**Crystals that contain titanium: Debye temperature, elastic constant C13, elastic constant C44 and elastic constant C33**

The table below lists the Debye temperature, elastic constant C13, elastic constant C44 and elastic constant C33 of 11 crystals that contain titanium, all calculated with MACE-MPA-0 in MACE 0.3.16.

| crystal | structure | elastic Debye temperature (K) | C13 (GPa) | C44 (GPa) | C33 (GPa) |
|---|---|---|---|---|---|
| HfTiN2 | P3m1 | 574.2 | 176.4 | 158 | 427.4 |
| Ti3N2 | R-3m | 573.4 | 101.8 | 31 | 397.8 |
| Ti2N | rutile | 689.2 | 128.5 | 125 | 436.9 |
| TiMo2 | CdI2 type | 394.5 | 173.8 | 99 | 280.0 |
| Ti2Nb3N5 | R-3m | 629.3 | 247.4 | 181 | 338.4 |
| Sr3HfTi2O9 | P-3m1 | 584.8 | 103.2 | 105 | 281.7 |
| Ti2CoCu | P4/mmm | 252.8 | 126.3 | 29 | 140.5 |
| TiSnPb2O6 | P4/mmm | 432.9 | 106.2 | 80 | 259.2 |
| Ti3V3Si2Ge | P-62m | 520.8 | 102.4 | 107 | 212.3 |
| Ti2MnAl2FeCu2 | P-4m2 | 443.5 | 98.8 | 87 | 167.4 |
| Ti4VCN4 | R3m | 839.8 | 163.7 | 181 | 442.6 |

Of all the crystals listed, Ti4VCN4 has the highest Debye temperature and Ti2CoCu the lowest Debye temperature: 839.8 K and 252.8 K, respectively. Broadly, the crystals with a higher elastic constant C33 are the ones with a higher Debye temperature, though there are exceptions. A case that breaks the pattern is HfTiN2. Its elastic constant C33 is higher than that of Ti2Nb3N5 (427.4 GPa vs. 338.4 GPa), and still its Debye temperature is lower, 574.2 K against 629.3 K for Ti2Nb3N5. Split the table by whether the crystals contain nitrogen: the 5 that do average 661.2 K in Debye temperature, the others 438.2 K.